Survey of distance to the site's neighbours and change in volume per atom across point defects in crystals that contain copper

Listed below are 10 point defects in crystals that contain copper together with their distance to the site's neighbours and change in volume per atom, each obtained from a SevenNet-0 calculation in SevenNet 0.13.0.

```
crystal    crystal structure                                               defect  mean distance to neighbours (Å)  change in volume (%)
Cu3TeS3Cl                 Cm  16.7% Cd, −1.6% biaxial strain in the (10-10) plane                           2.5532                 3.275
AlCu                     P-1                                             6.67% Ag                           2.6576                 2.096
CrCuS2                   R3m                           Cl-doped, cell of 28 atoms                           2.7982                 1.744
Al2Cu                 I4/mcm                                             12.5% Pt                           2.5944                 1.493
CoNi2Cu3                P3m1                                             12.5% Ga                           2.5421                 1.393
TiCu                    Amm2                                             5.56% Zr                           2.8321                 1.220
Co2Cu                  P-3m1                                             12.5% Fe                           2.5398                 0.411
Ga2Cu                 P4/mmm                                             6.25% Al                           2.6918                -0.011
Al2Fe3Cu3               R-3m                                             8.33% Co                           2.6705                -0.327
Al5CuWMo              P4/mmm                           Mn-doped, cell of 32 atoms                           2.6998                -0.476
```

The largest change in volume per atom in the table belongs to Cu3TeS3Cl with 16.7% Cd (3.275 %). The smallest change in volume per atom belongs to Mn-doped Al5CuWMo (-0.476 %). Within this set, knowing the distance to the site's neighbours of a crystal says little about its change in volume per atom. Although the distance to the site's neighbours of Cu3TeS3Cl with 16.7% Cd (2.5532 Å) is close to that of CoNi2Cu3 with 12.5% Ga (2.5421 Å), their changes in volume per atom differ markedly: 3.275 % against 1.393 %.